### Results for crystals that contain zirconium: density of states near the Fermi level and formation energy

Below are the density of states near the Fermi level and formation energy of 9 crystals that contain zirconium. All values were calculated at the rVV10 level with VASP.

| crystal | DOS within 0.2 eV of the Fermi level (states/eV per atom) | formation energy (eV/atom) |
|---|---|---|
| ZrNbTe2S2 (P-6m2) | 1.06 | -0.824 |
| ZrMoTe4 (P2/m) | 0.75 | -0.376 |
| ZrMoSe4 (P2/m) | 0.62 | -0.770 |
| ZrMoS4 (P2/m) | 0.59 | -1.115 |
| ZrWS4 (P2/m) | 0.58 | -1.081 |
| Zr2MoSe6 (C2/m) | 0.48 | -0.941 |
| ZrTe (Pnma) | 0.43 | -0.778 |
| ZrNb2VN4 (P3m1) | 0.30 | -1.177 |
| ZrSi4Ge2C3 (P3m1) | 0.30 | 0.079 |

Going down the group in the series ZrMoS4 0.59 states/eV per atom, ZrMoSe4 0.62 states/eV per atom, ZrMoTe4 0.75 states/eV per atom, the density of states near the Fermi level increases at every step. Within this table, knowing the formation energy of a crystal tells one little about its density of states near the Fermi level. A mean density of states near the Fermi level of 0.75 states/eV per atom is found for the 3 crystals that contain tellurium, compared with 0.48 states/eV per atom for the remainder. It should be kept in mind that such calculations do not show whether every one of these crystals can be made. Some are known only as hypothetical structures.